The table lists 9 films with (110) faces. For each one it gives the surface energy, maximum atomic spin moment and density of states near the Fermi level. All values were calculated with PBE in SIESTA.

```
crystal,crystal structure,film,surface energy (J/m²),max. spin moment of an atom (μB),DOS within 0.2 eV of the Fermi level (states/eV per atom)
CoNiCuIr(110),Pmm2,6.4 Å,2.268,1.9,1.4
NiPt(110),P4/mmm,3.8 Å,2.340,0.9,1.6
MnCoSb(110),half-Heusler,8.2 Å,1.485,3.7,0.9
Fe3Si(110),Fm-3m,9.9 Å,2.340,2.7,0.9
Fe2CoNi(110),P4/mmm,8.2 Å,2.247,3.0,0.7
NiPdPt2(110),Pmmm,8.9 Å,1.670,0.9,1.7
FeCu3(110),P4/mmm,7.2 Å,1.938,3.0,0.6
MnGa(110),P4/mmm,3.8 Å,1.439,3.5,1.0
Fe(110),bcc,16.0 Å,2.663,2.7,1.0
```

As a rule, a higher density of states near the Fermi level comes with a smaller maximum atomic spin moment. There may be exceptions. Compare MnCoSb(110) (density of states near the Fermi level 0.9 states/eV per atom, maximum atomic spin moment 3.7 μB) with FeCu3(110) (density of states near the Fermi level 0.6 states/eV per atom, maximum atomic spin moment 3.0 μB). MnCoSb(110) has the higher density of states near the Fermi level, yet the larger maximum atomic spin moment. The density of states near the Fermi level is highest for NiPdPt2(110) (1.7 states/eV per atom) and lowest for FeCu3(110) (0.6 states/eV per atom). The mean density of states near the Fermi level is 0.8 states/eV per atom for the 4 crystals that contain iron. It is 1.3 states/eV per atom for the remaining crystals.